# A table of extinction coefficient at 589 nm and band gap for crystals that contain silicon

Below are 15 crystals that contain silicon. For each one the table gives the extinction coefficient at 589 nm and band gap, as calculated with PBEsol in GPAW.

| crystal | structure | extinction coefficient at 589 nm | band gap (eV) |
|---|---|---|---|
| Mg3Cd5Si4 | P-43m | 3.59 | 0.00 |
| WSi2 | P6_222 | 2.69 | 0.00 |
| Mo3Si4Ge2 | C2 | 2.47 | 0.00 |
| Ca6SiSnO2 | P4/mmm | 1.67 | 0.00 |
| Mg2SiSnAs4 | I-4 | 1.41 | 1.03 |
| RuSi2 | P4/mmm | 1.36 | 0.00 |
| Cu2SiSe3 | Cc | 1.03 | 0.29 |
| CdCu2SiTe4 | I-42m | 1.02 | 0.39 |
| Zn2Cu4SiGeSe8 | Amm2 | 0.78 | 0.00 |
| MgCuAgSiSe4 | I-4 | 0.61 | 0.65 |
| CaAu2SiS4 | I222 | 0.14 | 0.88 |
| SiC2N4 | Pn-3m | 0.00 | 4.21 |
| SiN2 | Pa-3 | 0.00 | 5.09 |
| Si5SnN8 | Pm | 0.00 | 2.96 |
| MgSiO3 | Cmcm | 0.00 | 4.86 |

Of the crystals listed, 3 contain nitrogen. Their mean extinction coefficient at 589 nm is 0.00, while the others have a mean of 1.40. There is a general tendency for the band gap to be smaller in crystals whose extinction coefficient at 589 nm is higher. Exceptions exist. For Mg2SiSnAs4, the extinction coefficient at 589 nm is 1.41 and the band gap 1.03 eV, for Zn2Cu4SiGeSe8 they are 0.78 and 0.00 eV, so the extinction coefficient at 589 nm of Mg2SiSnAs4 is higher while its band gap is larger. PBEsol generally gives band gaps below the measured ones.